Point defects in crystals that contain germanium: maximum shift of a host atom and defect formation energy

Listed below are 8 point defects in crystals that contain germanium with their maximum shift of a host atom and defect formation energy. The values were calculated in SevenNet at the SevenNet-0 level.

```
crystal    crystal structure                                               defect  max. shift of a host atom (Å)  defect formation energy (eV)
Si3Ge2                  C2/m                    Cu interstitial, cell of 31 atoms                            0.1                         0.725
SiGe                   P-3m1                  Ge-on-Si antisite, cell of 36 atoms                            0.1                         0.007
ThGeSe                I4/mmm                     H interstitial, cell of 31 atoms                            0.1                        -0.016
GeSn                   P-3m1          Sn vacancy (next to 4 Ge), cell of 31 atoms                            0.4                         1.485
GeO2                P4_2/mnm                     F interstitial, cell of 25 atoms                            0.7                         2.706
Ge7Sn                   P3m1                         Sn vacancy, cell of 31 atoms                            0.4                         1.113
Nb3Ge                  Pm-3n                     H interstitial, cell of 33 atoms                            0.1                        -0.582
Si2GeSnO8               Cmm2  O vacancy (next to 1 Ge and 2 Si), cell of 23 atoms                            0.5                         4.232
```

Where the defect formation energy was higher, the maximum shift of a host atom was usually larger too. One counterexample was the O vacancy in Si2GeSnO8, whose defect formation energy of 4.232 eV was higher than that of the F interstitial in GeO2, at 2.706 eV. Its maximum shift of a host atom, 0.5 Å, was nevertheless smaller than the 0.7 Å found for the F interstitial in GeO2. Splitting the table into the 3 crystals that contain tin and the rest gave mean defect formation energies of 2.277 eV and 0.568 eV. The defect formation energy ranged from -0.582 eV for the H interstitial in Nb3Ge to 4.232 eV for the O vacancy in Si2GeSnO8. All defects were taken as neutral, with energies referred to atoms exchanged with the pure elements.